Calculated values (LDA, SIESTA) of the band gap, bulk modulus and elastic constant C13 for 6 crystals that contain magnesium follow.

```json
[
  {"crystal": "MgAuP (P-62m)", "band gap (eV)": 0.000, "bulk modulus (GPa)": 109.8, "C13 (GPa)": 78.50},
  {"crystal": "MgGeN2 (P3m1)", "band gap (eV)": 0.198, "bulk modulus (GPa)": 138.2, "C13 (GPa)": 66.04},
  {"crystal": "Mg2Cd2TeSe3 (P3m1)", "band gap (eV)": 0.959, "bulk modulus (GPa)": 49.8, "C13 (GPa)": 36.50},
  {"crystal": "Mg3Bi2 (P-3m1)", "band gap (eV)": 0.000, "bulk modulus (GPa)": 43.3, "C13 (GPa)": 25.28},
  {"crystal": "Mg4AsCl5 (P-62m)", "band gap (eV)": 2.703, "bulk modulus (GPa)": 41.9, "C13 (GPa)": 14.44},
  {"crystal": "Mg2PI (P3m1)", "band gap (eV)": 1.187, "bulk modulus (GPa)": 29.4, "C13 (GPa)": 11.42}
]
```

Where the band gap is larger, the elastic constant C13 is mostly lower. The tendency fails for MgGeN2 and Mg3Bi2. Although MgGeN2 has the larger band gap (0.198 eV against 0.000 eV), its elastic constant C13 is higher (66.04 GPa against 25.28 GPa).